Computed defect formation energy and outward shift of the neighbours for silicon vacancies

The table below lists 14 silicon vacancies with their defect formation energy and outward shift of the neighbours, all calculated with MACE-MPA-0 in MACE.

| crystal | crystal structure | defect | defect formation energy (eV) | mean outward shift of neighbours (Å) |
|---|---|---|---|---|
| Si2GeN4 | R3m | Si vacancy (4-fold site), cell of 27 atoms | 7.668 | 0.16 |
| SiGe2 | P3m1 | Si vacancy (site 1 of 2), cell of 23 atoms | 1.945 | −0.27 |
| Si4Ge | R3m | Si vacancy (site 7 of 8), cell of 29 atoms | 2.724 | −0.23 |
| SiO2 | C2 | Si vacancy (site 3 of 4), cell of 23 atoms | 14.215 | 0.01 |
| Si5C | C2/m | Si vacancy (site 4 of 5), cell of 23 atoms | 1.775 | −0.46 |
| NiPtSi2 | Pm | Si vacancy (next to 2 Ni, 4 Pt and 4 Si), cell of 23 atoms | 0.905 | −0.04 |
| SiGeO4 | P2_1/c | Si vacancy, cell of 35 atoms | 13.527 | 0.10 |
| Si3Ge3N8 | Imm2 | Si vacancy (4-fold site), cell of 27 atoms | 7.976 | 0.32 |
| Si2N2O | Cmc2_1 | Si vacancy, cell of 29 atoms | 12.150 | 0.14 |
| Si3Sn | P-4m2 | Si vacancy (next to 2 Si and 2 Sn), cell of 31 atoms | 1.365 | −0.22 |
| Si3Sn2 | R3m | Si vacancy (site 1 of 6), cell of 29 atoms | −0.619 | −0.49 |
| TaNiSi | half-Heusler | Si vacancy, cell of 23 atoms | 3.430 | 0.05 |
| PdSi | Pnma | Si vacancy, cell of 31 atoms | 0.941 | 0.01 |
| TiSiC2 | P6_3mc | Si vacancy, cell of 31 atoms | 4.201 | 0.75 |

- There is a tendency for the defect formation energy to be higher where the outward shift of the neighbours is larger.
- The trend breaks for the Si vacancy in TiSiC2 and the Si vacancy in SiO2. Although the Si vacancy in TiSiC2 has the larger outward shift of the neighbours of the two (0.75 Å and 0.01 Å), its defect formation energy is lower, at 4.201 eV against 14.215 eV.
- Of all entries, the Si vacancy in TiSiC2 has the largest outward shift of the neighbours (0.75 Å), while the outward shift of the neighbours of the Si vacancy in Si3Sn2 is smallest (−0.49 Å).

Only neutral defects are considered, with the pure elements as the source and sink of atoms.